# Bulk modulus, Grüneisen parameter and mean nearest-neighbour distance for a set of crystals that contain titanium

We report the bulk modulus, Grüneisen parameter and mean nearest-neighbour distance of 7 crystals that contain titanium. The values were obtained from LDA calculations in VASP.

```
crystal  structure  bulk modulus (GPa)  Grüneisen parameter at 300 K  mean nearest-neighbour distance (Å)
TiH2        I4/mmm               158.7                           1.1                                1.882
HfTiH4      P4/mmm               159.9                           1.2                                1.930
MgTiB4        Pmmm               215.0                           1.3                                1.949
TiNbMo2    Heusler               219.4                           1.7                                2.718
TiN      rock salt               319.3                           1.8                                2.088
TiAlN2      P4/mmm               289.3                           1.8                                2.047
TiNbRu2    Heusler               258.6                           2.1                                2.663
```

A higher bulk modulus generally goes with a larger Grüneisen parameter, although not in every case. TiN and TiNbRu2 run against this tendency. TiN has the higher bulk modulus of the two (319.3 GPa against 258.6 GPa), yet its Grüneisen parameter is smaller (1.8 against 2.1). TiNbRu2 shows the largest Grüneisen parameter, 2.1. At the other end, TiH2 has the smallest Grüneisen parameter, 1.1.